I calculated the Poisson's ratio and band gap of 7 crystals of four elements with BLYP+D3 in SIESTA 5.4.2, and the table below lists the results.

```
crystal      structure  Poisson's ratio  band gap (eV)
Cs2Rb2Br2O      I4/mmm           0.2976           0.21
Al2GaSb2As       I-4m2           0.2363           0.32
Rb2K2Br2O       I4/mmm           0.2717           0.92
CaZn2CdO4         Amm2           0.4258           0.98
Al2GaAsP2        I-4m2           0.2309           1.75
Mg3ZnS2O2         Cmmm           0.2147           2.07
Rb2Mg2I3Br3      P-6m2           0.3070           3.25
```

In these crystals the Poisson's ratio and the band gap look unrelated.

Measured band gaps are usually larger than what BLYP+D3 gives.